This section reports calculated bulk modulus, effective hole mass, elastic constant C44 and birefringence for 14 crystals of space group I4_1/amd that contain oxygen. All values come from PBEsol calculations carried out in VASP.

```
crystal  bulk modulus (GPa)  hole mass (mₑ)  C44 (GPa)  birefringence, extraordinary less ordinary index
NbBiO4               122.18           0.635         26                                            0.2471
SrCu2O2               83.53           0.685         24                                           −0.0919
LiInO2               101.61           1.020         70                                           −0.0119
ScSbO4               149.39           1.665         57                                            0.2393
ZrCO4                217.82           2.168        126                                            0.1610
HfGeO4               216.93           2.311         92                                            0.1255
HfSiO4               234.86           2.322        112                                            0.0575
ZrSiO4               220.92           2.323        104                                            0.0536
ScNO4                132.59           2.396         72                                            0.2952
SnSiO4               206.51           2.423         85                                            0.0157
LuPO4                157.13           2.981         82                                            0.1032
InPO4                150.08           3.809         70                                            0.0722
CaCrO4                77.56           4.758         32                                            0.1172
YTaO4                137.08           4.849         29                                            0.1364
```

Of the crystals listed, YTaO4 has the largest effective hole mass, at 4.849 mₑ, and NbBiO4 the smallest effective hole mass, at 0.635 mₑ. Within this set, knowing the effective hole mass of a crystal says little about its bulk modulus.